This table lists the minimum direct gaps of 13 crystals that contain tin, calculated with HSE06 in VASP 6.6.1. The structures used here come from an earlier relaxation with PBEsol. Unlike the other columns, the mean atomic mass is simply worked out from each formula.

\begin{tabular}{lrr}
\hline
crystal & mean atomic mass (u) & minimum direct gap (eV) \\
\hline
Cd2GeSnO6 (R3) & 51.2 & 2.6 \\
TiSn3O8 (I-42m) & 44.3 & 3.6 \\
HfSiGeSnO8 (P2) & 43.8 & 4.2 \\
SnSiO4 (I-4m2) & 35.1 & 4.6 \\
Mg2TiSnO6 (R3) & 31.1 & 4.9 \\
TiGe2SnO8 (Cmmm) & 36.7 & 3.8 \\
SrZrTiSnO6 (F-43m) & 44.1 & 4.0 \\
CsSnI2Cl (Pmmm) & 108.2 & 2.3 \\
BaTi2SnO6 (Fm-3m) & 44.8 & 3.0 \\
GeSnSeS (R3m) & 75.6 & 0.4 \\
Ge2SnO6 (C2/c) & 40.0 & 4.1 \\
TiSnO3 (P4mm) & 42.9 & 3.3 \\
PtSn3Se2S6 (C2) & 75.1 & 1.7 \\
\hline
\end{tabular}

- In most cases, the crystals with a larger minimum direct gap show a lower mean atomic mass.
- HfSiGeSnO8 and TiGe2SnO8 go against the trend. With 4.2 eV against 3.8 eV, HfSiGeSnO8 has the larger minimum direct gap, yet its mean atomic mass of 43.8 u is higher than the 36.7 u of TiGe2SnO8.
- The same happens with SrZrTiSnO6 and TiSnO3: SrZrTiSnO6 has the larger minimum direct gap, 4.0 eV versus 3.3 eV, while its mean atomic mass is higher, 44.1 u versus 42.9 u.

Keep in mind that these results say nothing about whether each crystal can be made. Some are known only from calculations.